**Calculated elastic constant C11 and density of crystals that contain nitrogen**

The table lists the elastic constant C11 and density of 7 crystals that contain nitrogen. All values were calculated with PBE in CP2K 2026.2.

```
crystal          C11 (GPa)  density (g/cm³)
ZrHfN2 (P4/mmm)        461            10.46
MoN (NiAs type)        537             8.98
Ga2InN3 (I-4m2)        279             6.18
SiGe5N8 (F-43m)        362             5.92
YAlN2 (P4/mmm)         355             4.86
MgSnN2 (R3m)           204             4.79
GaB2PN2 (P3m1)         318             4.17
```

The elastic constant C11 and the density tend to rise together. Some crystals do not follow this. YAlN2 and Ga2InN3 do not fit the tendency. The elastic constant C11 is 355 GPa for YAlN2 and 279 GPa for Ga2InN3. The density is 4.86 g/cm³ for YAlN2 and 6.18 g/cm³ for Ga2InN3, so the density of YAlN2 is lower. Of all entries, ZrHfN2 shows the highest density (10.46 g/cm³). The lowest density belongs to GaB2PN2 (4.17 g/cm³).

PBE usually gives volumes slightly larger than measured. Densities therefore come out slightly too low.